**Table of bulk modulus, elastic constant C11 and shear modulus for crystals of two elements**

I calculated the bulk modulus, elastic constant C11 and shear modulus of 13 crystals of two elements with rigid-ion Morse in LAMMPS 22 Jul 2025, and the table below lists the results.

```
crystal    structure  bulk modulus (GPa)  C11 (GPa)  shear modulus (GPa)
SiO2          P3_221               38.04       86.6                 40.8
GeO2             R32               50.93       51.1                 16.0
MgO      zinc blende              121.36      135.6                 30.0
SiO2           Fd-3m              130.79      169.2                 53.0
ZnO         P4_2/mnm              137.63      141.8                 29.1
ZnO         wurtzite              150.65      213.2                 39.2
ZnO           P6_3mc              151.75      208.1                 38.7
CoO        rock salt              159.39      264.1                 94.5
TiO2        I4_1/amd              189.31      347.5                 80.2
ZnO        rock salt              191.22      326.5                114.2
NiO        rock salt              193.41      346.6                116.0
Sc2O3           R-3c              207.76      339.5                 99.2
GeO2        P4_2/mnm              281.40      435.0                164.2
```

I see a tendency for the elastic constant C11 to be higher where the bulk modulus is higher. Compare Sc2O3 and TiO2. The bulk modulus of Sc2O3 is higher (207.76 GPa against 189.31 GPa), and still its elastic constant C11 is lower (339.5 GPa against 347.5 GPa).